# Calculated distance to the site's neighbours and change in volume per atom of point defects in crystals that contain niobium

Here we compare 15 point defects in crystals that contain niobium by their distance to the site's neighbours and change in volume per atom. The values are not measured but calculated, with PET-OMat-S in UPET.

```
crystal	crystal structure	defect	mean distance to neighbours (Å)	change in volume (%)
LiNbZnO4	P4_322	W-doped, cell of 28 atoms	2.0172	-0.21
Nb4C3	R-3m	B-doped, cell of 28 atoms	2.2791	0.56
NbAl3	I4/mmm	Zn-doped, cell of 36 atoms	2.8236	-0.12
NbSiC2	R3m	25% Al	2.0479	2.02
TiNb2Mo2N5	P3m1	16.7% V	2.1442	-0.96
TaNb3AsP3	C2	8.33% Se	2.6492	0.61
Hf2NbVC4	Pmmm	6.25% N	2.2789	-0.15
NbP	WC type	12.5% Cr, +1.5% biaxial strain in the (0001) plane	2.4803	-1.49
Nb2Al3Cu	P6_3/mmc	16.7% Pd	2.5237	0.62
TaNbC2	P-6m2	W-doped, cell of 36 atoms	2.2358	-0.62
TaNb5As3P3	C2	Se-doped, cell of 36 atoms	2.6345	0.50
Nb2C	CdI2 type	16.7% N	2.1949	-0.34
Y2Nb2SeSN4	P-6m2	25% C	2.1511	1.37
Ti4Nb3Al9	P4/mmm	Mn-doped, cell of 32 atoms	2.8042	-0.83
ZrNbCN	P3m1	25% O	2.3501	0.45
```

In this table, change in volume per atom and distance to the site's neighbours show no clear relation to each other. Of all the crystals listed, NbSiC2 with 25% Al has the largest change in volume per atom (2.02 %) and NbP with 12.5% Cr the smallest (-1.49 %).